Tin-doped crystals that contain silicon: gap between filled and empty levels, substitution energy and distance to the site's neighbours

The table lists gap between filled and empty levels, substitution energy and distance to the site's neighbours for 15 tin-doped crystals that contain silicon. All values were calculated with PBEsol in the unnamed plane-wave code.

| crystal | crystal structure | defect | gap between filled and empty levels (eV) | substitution energy (eV) | mean distance to neighbours (Å) |
|---|---|---|---|---|---|
| Sr3SiO | Pnma | Sn-doped, cell of 40 atoms | 0.186 | −0.824 | 3.43 |
| MoSi2 | P6_222 | Sn-doped, cell of 27 atoms | 0.000 | 6.501 | 2.74 |
| MgCdSi2As4 | I-4 | Sn-doped, cell of 40 atoms | 0.000 | 1.539 | 2.66 |
| BaSi2 | P4_332 | Sn-doped, cell of 48 atoms | 0.000 | 0.104 | 2.63 |
| SiGe9 | I-4 | Sn-doped, cell of 40 atoms | 0.119 | 0.237 | 2.59 |
| Si9Ge5 | R3m | Sn-doped, cell of 42 atoms | 0.134 | 0.513 | 2.55 |
| Cu2SiS3 | Cc | Sn-doped, cell of 36 atoms | 0.652 | 0.938 | 2.44 |
| SiS2 | I-42d | Sn-doped, cell of 48 atoms | 2.624 | 1.046 | 2.41 |
| SiN2 | Pa-3 | Sn-doped, cell of 48 atoms | 4.626 | 4.805 | 2.08 |
| SiC | R3m | Sn-doped, cell of 40 atoms | 1.691 | 3.063 | 2.07 |
| ZnSiN2 | Pna2_1 | Sn-doped, cell of 32 atoms | 2.829 | 4.022 | 2.02 |
| SrSiO3 | cubic perovskite | Sn-doped, cell of 40 atoms | 2.538 | 3.458 | 2.00 |
| Ba2SiO4 | Pnma | Sn-doped, cell of 28 atoms | 3.500 | 5.695 | 1.95 |
| SiO2 | P3_221 | Sn-doped, cell of 27 atoms | 4.093 | 4.792 | 1.93 |
| Si2CN4 | Aea2 | Sn-doped, cell of 28 atoms | 1.914 | 3.779 | 1.88 |

Distance to the site's neighbours and gap between filled and empty levels tend to move in opposite directions. Where the distance to the site's neighbours is larger, the gap between filled and empty levels is mostly smaller. An example that breaks the trend is Sn-doped SiN2, whose distance to the site's neighbours of 2.08 Å is larger than the 1.88 Å of Sn-doped Si2CN4, but whose gap between filled and empty levels of 4.626 eV is larger than the 1.914 eV of Sn-doped Si2CN4. Neutral defects only. Atoms added or removed come from or go to the pure elements.